## Calculated change in volume per atom and distance to the site's neighbours of point defects in crystals that contain oxygen

The table lists the change in volume per atom and distance to the site's neighbours of 7 point defects in crystals that contain oxygen, as calculated at the SevenNet-0 level with SevenNet.

| crystal | crystal structure | defect | change in volume (%) | mean distance to neighbours (Å) |
|---|---|---|---|---|
| Mg3ZnO4 | Cm | 16.7% Al, −1.5% biaxial strain in the (11-20) plane | −0.3 | 1.834 |
| SrTiO3 | R3m | Fe-doped, cell of 35 atoms | −0.2 | 2.005 |
| LiGaO2 | Pna2_1 | Mn-doped, cell of 32 atoms | 3.6 | 2.100 |
| Ba2SrZr2SnO9 | Cmmm | N-doped, cell of 30 atoms | 0.7 | 2.104 |
| Al2NiO4 | spinel | Zn-doped, cell of 56 atoms | 0.9 | 2.105 |
| ZrHf3O8 | Pmm2 | Cl-doped, cell of 24 atoms | 7.1 | 2.659 |
| BaZr2PbO6 | Pmm2 | Sr-doped, cell of 40 atoms | −0.5 | 2.981 |

From the values obtained, no clear connection between the distance to the site's neighbours and the change in volume per atom is found. The extremes of the change in volume per atom are given by Cl-doped ZrHf3O8 with 7.1 % at the upper end and by Sr-doped BaZr2PbO6 with −0.5 % at the lower end.